**Density of states near the Fermi level, work function and surface energy of films with (001) faces**

The table lists density of states near the Fermi level, work function and surface energy for 8 films with (001) faces, all calculated with PBE in the unnamed plane-wave code.

| crystal | crystal structure | film | DOS within 0.2 eV of the Fermi level (states/eV per atom) | work function (eV) | surface energy (J/m²) |
|---|---|---|---|---|---|
| Fe(001) | bcc | 7.1 Å | 1.095 | 3.9 | 2.536 |
| Cd2Ni3Sn2(001) | C2/m | 14.7 Å | 0.679 | 4.2 | 0.802 |
| CoWP(001) | Pnma | 10.1 Å | 0.638 | 4.3 | 2.403 |
| S(001) | Cmmm | 15.5 Å | 0.526 | 5.9 | 0.008 |
| SrRuO3(001) | Pnma | 5.6 Å | 0.462 | 4.0 | 0.956 |
| Cr3Te4(001) | C2/m | 12.3 Å | 0.452 | 4.8 | 0.784 |
| GaPt(001) | P2_13 | 9.9 Å | 0.359 | 4.6 | 0.986 |
| Pd2SiGe(001) | P2_1 | 21.4 Å | 0.357 | 4.5 | 0.747 |

Where the work function is larger, the surface energy tends to be lower. The trend fails for CoWP(001) and SrRuO3(001). Although the work function of CoWP(001) is larger (4.3 eV, against 4.0 eV), its surface energy is higher, at 2.403 J/m² against 0.956 J/m². GaPt(001) and Cd2Ni3Sn2(001) also go against the trend. GaPt(001) has the larger work function (4.6 eV against 4.2 eV), yet its surface energy is higher (0.986 J/m² against 0.802 J/m²). Of all entries, S(001) shows the largest work function (5.9 eV) and Fe(001) the smallest (3.9 eV).